Change in volume per atom and distance to the site's neighbours of point defects in crystals that contain molybdenum

Below are the change in volume per atom and distance to the site's neighbours for 9 point defects in crystals that contain molybdenum, calculated with MACE-MPA-0 as implemented in MACE.

```
crystal  crystal structure                                              defect  change in volume (%)  mean distance to neighbours (Å)
WMo2C3               P-6m2                          Nb-doped, cell of 24 atoms                   1.1                            2.236
Mo                     bcc                          Rh-doped, cell of 32 atoms                  −0.2                            2.755
WMo2             CdI2 type  16.7% Nb, +1.2% biaxial strain in the (0001) plane                   0.5                            2.763
Al5Mo               P6_322                                              25% Mn                  −0.7                            2.755
Mo3Te4                 R-3                           V-doped, cell of 28 atoms                  −0.4                            2.750
W3MoO12               P4mm                                             4.17% N                   0.8                            1.726
VMoN2             P6_3/mmc                           W-doped, cell of 32 atoms                   0.7                            2.108
FeMoSbP                 Pm                                               25% W                   0.1                            2.699
MgMoO4                C2/m                          In-doped, cell of 24 atoms                   3.2                            2.181
```

The distance to the site's neighbours and the change in volume per atom broadly run against each other here: where the first is larger, the second is usually smaller. The trend breaks for WMo2 with 16.7% Nb relative to V-doped Mo3Te4, where a larger distance to the site's neighbours (2.763 Å rather than 2.750 Å) comes with a change in volume per atom that is larger, namely 0.5 % rather than −0.4 %.